**Crystals of space group P6_3/mmc and their calculated lattice parameter c and longitudinal speed of sound**

The following table holds 7 crystals of space group P6_3/mmc. For each of them the lattice parameter c and longitudinal speed of sound were calculated with LDA, and the program used was SIESTA.

```
crystal  c (Å)  longitudinal speed of sound (km/s)
NaTaO2   11.38                                 6.1
LiTaO2   10.30                                 5.9
NaAuSe    7.63                                 3.0
Na3As     8.82                                 4.4
GaCuO2   11.36                                 6.2
InCuO2   11.44                                 5.3
Na3Sb     9.27                                 3.8
```

The longitudinal speed of sound ranges from 3.0 km/s for NaAuSe up to 6.2 km/s for GaCuO2. There is a tendency for the lattice parameter c and the longitudinal speed of sound to rise together: crystals with a larger lattice parameter c usually have a higher longitudinal speed of sound. InCuO2 and GaCuO2 go against this. Although InCuO2 has the larger lattice parameter c of the two (11.44 Å and 11.36 Å), its longitudinal speed of sound of 5.3 km/s is lower than the 6.2 km/s of GaCuO2. Of the crystals in the table, 4 contain oxygen. Their mean longitudinal speed of sound is 5.9 km/s, while that of the others is 3.7 km/s.